Computed surface energy and net spin moment per atom of selected films with (11-20) faces that contain cobalt

Each row of the table is one of 12 films with (11-20) faces that contain cobalt. The columns give the surface energy and net spin moment per atom. All entries were obtained with PBE in GPAW 26.7.0.

| crystal | crystal structure | film | surface energy (J/m²) | net moment per atom (μB) |
|---|---|---|---|---|
| CoAg(11-20) | R-3m | 9.5 Å | 1.04 | 0.892 |
| AlCoAg(11-20) | P3m1 | 5.6 Å | 1.15 | 0.469 |
| Co3Ge2(11-20) | P-6m2 | 5.9 Å | 1.41 | 0.582 |
| AlCoCu(11-20) | P3m1 | 5.3 Å | 1.68 | 0.427 |
| AlCo(11-20) | R-3m | 5.4 Å | 1.82 | 0.389 |
| CoCu(11-20) | R-3m | 6.2 Å | 1.95 | 0.868 |
| CoNiCu(11-20) | P3m1 | 3.8 Å | 2.06 | 0.860 |
| CoRh(11-20) | R-3m | 7.9 Å | 2.16 | 1.228 |
| FeCo(11-20) | R-3m | 6.3 Å | 2.37 | 2.197 |
| CoNiRu(11-20) | P3m1 | 3.9 Å | 2.41 | 0.903 |
| Co2Ir(11-20) | CdI2 type | 5.3 Å | 2.49 | 1.342 |
| CoIr(11-20) | R-3m | 4.0 Å | 2.63 | 0.922 |

Where the net spin moment per atom is larger, the surface energy is mostly higher too. An exception appears with CoAg(11-20) and AlCo(11-20). With 0.892 μB, CoAg(11-20) has the larger net spin moment per atom, while AlCo(11-20) has 0.389 μB. The surface energy of CoAg(11-20), 1.04 J/m², is lower than the 1.82 J/m² of AlCo(11-20). A similar net spin moment per atom does not imply a similar surface energy. CoAg(11-20) has 0.892 μB and CoNiRu(11-20) has 0.903 μB. The surface energies are 1.04 J/m² and 2.41 J/m².